### Change in volume per atom, density of states near the Fermi level and distance to the site's neighbours for a set of point defects in crystals that contain phosphorus

This table gathers calculated values of change in volume per atom, density of states near the Fermi level and distance to the site's neighbours for 17 point defects in crystals that contain phosphorus. The calculations used r2SCAN and were run in the unnamed code.

<table>
<tr><th>crystal</th><th>crystal structure</th><th>defect</th><th>change in volume (%)</th><th>DOS within 0.4 eV of the Fermi level (states/eV per atom)</th><th>mean distance to neighbours (Å)</th></tr>
<tr><td>B7P2N5</td><td>R3m</td><td>3.57% Si</td><td>0.2</td><td>0.09</td><td>1.778</td></tr>
<tr><td>Ga3BSbP3</td><td>Pmm2</td><td>N-doped, cell of 32 atoms</td><td>−1.1</td><td>0.18</td><td>1.801</td></tr>
<tr><td>Nb4PC2S</td><td>P-6m2</td><td>B-doped, +2.4% biaxial strain in the (0001) plane, cell of 32 atoms</td><td>0.3</td><td>0.35</td><td>2.279</td></tr>
<tr><td>Al2PN</td><td>C222</td><td>Se-doped, +0.8% biaxial strain in the (110) plane, cell of 32 atoms</td><td>0.2</td><td>0.06</td><td>2.421</td></tr>
<tr><td>SrCuP</td><td>P6_3/mmc</td><td>Ge-doped, cell of 24 atoms</td><td>1.5</td><td>0.14</td><td>2.425</td></tr>
<tr><td>MgPt5P</td><td>P4/mmm</td><td>As-doped, cell of 28 atoms</td><td>1.1</td><td>0.39</td><td>2.491</td></tr>
<tr><td>Sr2Cu6P5</td><td>I4/mmm</td><td>As-doped, cell of 26 atoms</td><td>1.3</td><td>0.20</td><td>2.508</td></tr>
<tr><td>CaMgHf2P4</td><td>P4/mmm</td><td>Au-doped, cell of 64 atoms</td><td>0.0</td><td>0.21</td><td>2.545</td></tr>
<tr><td>Zn2CdSb2P4</td><td>P-42m</td><td>Cu-doped, cell of 36 atoms</td><td>−1.9</td><td>0.23</td><td>2.548</td></tr>
<tr><td>AlP</td><td>NiAs type</td><td>4.17% Si</td><td>0.6</td><td>0.18</td><td>2.568</td></tr>
<tr><td>TaNbP2</td><td>Cm</td><td>Hf-doped, cell of 36 atoms</td><td>0.7</td><td>0.21</td><td>2.578</td></tr>
<tr><td>MnPt5P</td><td>P4/mmm</td><td>Au-doped, cell of 28 atoms</td><td>0.7</td><td>0.36</td><td>2.579</td></tr>
<tr><td>ZrRuP</td><td>Pnma</td><td>12.5% Hf</td><td>−0.3</td><td>0.51</td><td>2.853</td></tr>
<tr><td>LiNi2P2</td><td>I4/mmm</td><td>Mg-doped, cell of 25 atoms</td><td>0.6</td><td>0.48</td><td>2.906</td></tr>
<tr><td>InP</td><td>rock salt</td><td>Sb-doped, cell of 32 atoms</td><td>2.3</td><td>0.46</td><td>2.915</td></tr>
<tr><td>Ti2SbP</td><td>P6_3/mmc</td><td>12.5% Cd</td><td>0.1</td><td>0.54</td><td>2.916</td></tr>
<tr><td>Th3YP8</td><td>Pm</td><td>Cl-doped, cell of 24 atoms</td><td>1.2</td><td>0.15</td><td>3.092</td></tr>
</table>

In this table, the distance to the site's neighbours and the change in volume per atom show no clear relation. At the two ends of the change in volume per atom range sit Sb-doped InP, with 2.3 %, and Cu-doped Zn2CdSb2P4, with −1.9 %. The 3 crystals that contain antimony have a mean change in volume per atom of −1.0 %, compared with 0.7 % for the rest. A similar distance to the site's neighbours does not mean a similar change in volume per atom: As-doped Sr2Cu6P5 and Cu-doped Zn2CdSb2P4 have 2.508 Å and 2.548 Å, but 1.3 % and −1.9 %.